Debye temperature, longitudinal speed of sound and Poisson's ratio across crystals of space group Imma that contain oxygen

Each row is one of 9 crystals of space group Imma that contain oxygen, with its Debye temperature, longitudinal speed of sound and Poisson's ratio as calculated with MACE-MPA-0 in MACE.

| crystal | elastic Debye temperature (K) | longitudinal speed of sound (km/s) | Poisson's ratio |
|---|---|---|---|
| ScAlO3 | 724.17 | 8.58 | 0.291 |
| MgZnSiO4 | 693.47 | 8.10 | 0.277 |
| MgGa2O4 | 615.36 | 7.38 | 0.283 |
| ZnCdSb2O7 | 506.77 | 6.29 | 0.267 |
| Y2NbBiO7 | 466.06 | 6.27 | 0.291 |
| ZnCdSiO4 | 440.14 | 6.26 | 0.359 |
| AlInCdO4 | 438.80 | 6.00 | 0.325 |
| HfInCuO4 | 386.05 | 5.09 | 0.302 |
| BaLiCuO2 | 277.37 | 4.34 | 0.346 |

Nothing in the table has a Debye temperature above that of ScAlO3, 724.17 K, or below that of BaLiCuO2, 277.37 K. The order by Debye temperature matches the order by longitudinal speed of sound exactly, from the first crystal to the last.